# Computed mean nearest-neighbour distance and band gap of crystals of space group C2 that contain sulfur

The table lists mean nearest-neighbour distance and band gap for 6 crystals of space group C2 that contain sulfur, all calculated with HSE06 in VASP.

```
crystal       mean nearest-neighbour distance (Å)  band gap (eV)
Al3GaAg4S8                                 2.3390           2.92
BeAg2SiS4                                  2.1723           2.37
MgCu2GeSe2S2                               2.3198           1.71
Ga2Cu2Te3S                                 2.4333           1.47
ZnCdCu4Sn2S8                               2.3568           1.37
ZnCu2GeSe2S2                               2.3099           1.33
```

Of the crystals listed, Ga2Cu2Te3S had the largest mean nearest-neighbour distance, 2.4333 Å, and BeAg2SiS4 the smallest mean nearest-neighbour distance, 2.1723 Å. No clear relation between mean nearest-neighbour distance and band gap was found in this table.